Each row of the table belongs to one of 12 indium vacancies in crystals that contain arsenic and gives maximum shift of a host atom and outward shift of the neighbours, calculated with MACE-MPA-0 in MACE.

```json
[
  {"crystal": "AlGaIn2As4", "crystal structure": "P3m1", "defect": "In vacancy (site 2 of 2), cell of 31 atoms", "max. shift of a host atom (Å)": 0.410, "mean outward shift of neighbours (Å)": -0.379},
  {"crystal": "InAs", "crystal structure": "zinc blende", "defect": "In vacancy, cell of 31 atoms", "max. shift of a host atom (Å)": 0.268, "mean outward shift of neighbours (Å)": -0.268},
  {"crystal": "In4Sb3As", "crystal structure": "R3m", "defect": "In vacancy (site 4 of 4), cell of 31 atoms", "max. shift of a host atom (Å)": 0.363, "mean outward shift of neighbours (Å)": -0.361},
  {"crystal": "AlIn2As3", "crystal structure": "Imm2", "defect": "In vacancy, cell of 29 atoms", "max. shift of a host atom (Å)": 0.348, "mean outward shift of neighbours (Å)": -0.295},
  {"crystal": "In6As5P", "crystal structure": "P3m1", "defect": "In vacancy (site 1 of 6), cell of 35 atoms", "max. shift of a host atom (Å)": 0.409, "mean outward shift of neighbours (Å)": -0.141},
  {"crystal": "AlGa3In2As6", "crystal structure": "Cm", "defect": "In vacancy (site 2 of 2), cell of 35 atoms", "max. shift of a host atom (Å)": 0.503, "mean outward shift of neighbours (Å)": -0.363},
  {"crystal": "In2SbAs", "crystal structure": "R-3m", "defect": "In vacancy, cell of 27 atoms", "max. shift of a host atom (Å)": 0.748, "mean outward shift of neighbours (Å)": -0.290},
  {"crystal": "In5As4P", "crystal structure": "R3m", "defect": "In vacancy (site 4 of 5), cell of 29 atoms", "max. shift of a host atom (Å)": 0.314, "mean outward shift of neighbours (Å)": -0.269},
  {"crystal": "In4AsPO10", "crystal structure": "P1", "defect": "In vacancy (site 4 of 4), cell of 31 atoms", "max. shift of a host atom (Å)": 0.946, "mean outward shift of neighbours (Å)": 0.129},
  {"crystal": "InBAsP", "crystal structure": "P3m1", "defect": "In vacancy, cell of 35 atoms", "max. shift of a host atom (Å)": 0.714, "mean outward shift of neighbours (Å)": -0.406},
  {"crystal": "GaInAs2", "crystal structure": "R3m", "defect": "In vacancy, cell of 27 atoms", "max. shift of a host atom (Å)": 0.406, "mean outward shift of neighbours (Å)": -0.360},
  {"crystal": "GaIn3Sb2As2", "crystal structure": "P-4m2", "defect": "In vacancy (next to 4 As), cell of 31 atoms", "max. shift of a host atom (Å)": 0.296, "mean outward shift of neighbours (Å)": -0.291}
]
```

Looking at the maximum shift of a host atom alone, the range runs from 0.268 Å for the In vacancy in InAs to 0.946 Å for the In vacancy in In4AsPO10. Comparing the maximum shift of a host atom with the outward shift of the neighbours row by row gives no clear pattern. A clear contrast appears between the In vacancy in In6As5P and the In vacancy in GaInAs2: nearly equal in maximum shift of a host atom (0.409 Å, 0.406 Å), they differ in outward shift of the neighbours (−0.141 Å, −0.360 Å).